Crystals that contain antimony: calculated densities

The table lists the densities of 7 crystals that contain antimony, calculated with MACE-MPA-0 in MACE 0.3.16. The mean atomic mass requires no calculation beyond the formula itself.

| crystal | mean atomic mass (u) | density (g/cm³) |
|---|---|---|
| Na6BiSbO8 (P2) | 37.3 | 4.7 |
| Al3Ga4SbAs6 (I-4m2) | 66.5 | 4.5 |
| AlB3Sb4 (P-43m) | 68.3 | 5.4 |
| Li2AuSb (F-43m) | 83.2 | 7.7 |
| ZnSb2 (Pa-3) | 103.0 | 6.7 |
| Pd3Pt3Sb2 (I-4m2) | 143.5 | 14.0 |
| PbBiSbTe4 (I-4m2) | 149.8 | 6.9 |

Most crystals with a higher density also show a higher mean atomic mass, although the pattern is not strict. Na6BiSbO8 has a higher density than Al3Ga4SbAs6 (4.7 g/cm³ against 4.5 g/cm³), yet its mean atomic mass is lower: 37.3 u against 66.5 u. The lower density of Al3Ga4SbAs6 compared with Na6BiSbO8 comes from its volume per atom, 24.39 Å³ against 13.20 Å³. Its atoms are heavier, but in the ratio of mean atomic mass to volume per atom the volume difference dominates. Of all entries, Pd3Pt3Sb2 has the highest density, 14.0 g/cm³, and Al3Ga4SbAs6 the lowest, 4.5 g/cm³. Some of these crystals exist only on paper, and calculations of this kind do not establish whether all of them can be made.